# The density and volume per atom of crystals that contain indium, as calculated

Below, the density and volume per atom are listed for 12 crystals that contain indium. These values were obtained from calculations with PBEsol in VASP. The mean atomic mass is listed for reference. It follows from the formula and is not a result of the calculations. It should be kept in mind that these calculations do not establish whether every crystal listed can be made. Some are known only on paper.

```
crystal         structure  mean atomic mass (u)  density (g/cm³)  volume per atom (Å³)
ScAl3GaInN6            Cm                    33            4.572                11.941
LiIn                 R-3m                    61            4.877                20.727
ScGaIn2As4           P3m1                    81            4.990                26.790
GaInHgS4               P2                    73            5.131                23.733
Ga2In2Se3S           Fmm2                    80            5.522                23.983
Ti4AlInN2           P-6m2                    45            5.573                13.455
In2AgAuS4          P222_1                    83            5.802                23.707
In2AgAuS4             I-4                    83            5.804                23.701
Sc3GaIn2N6             Pm                    43            6.293                11.397
In2Ge        antifluorite                   101            6.458                25.905
LuAl2InAs4         P4/mmm                    80            6.491                20.575
InAgSnO4           Pmc2_1                    58            7.406                12.985
```

The largest volume per atom in the table is found for ScGaIn2As4 (26.790 Å³), and the smallest for Sc3GaIn2N6 (11.397 Å³). The volume per atom and the mean atomic mass broadly rise together: the crystals with a larger volume per atom mostly have a higher mean atomic mass. Against this tendency, Ga2In2Se3S has a larger volume per atom than In2AgAuS4 (I-4) (23.983 Å³ against 23.701 Å³) and still a lower mean atomic mass (80 u against 83 u). A mean volume per atom of 12.264 Å³ is found for the 3 crystals that contain nitrogen, compared with 22.456 Å³ for the rest.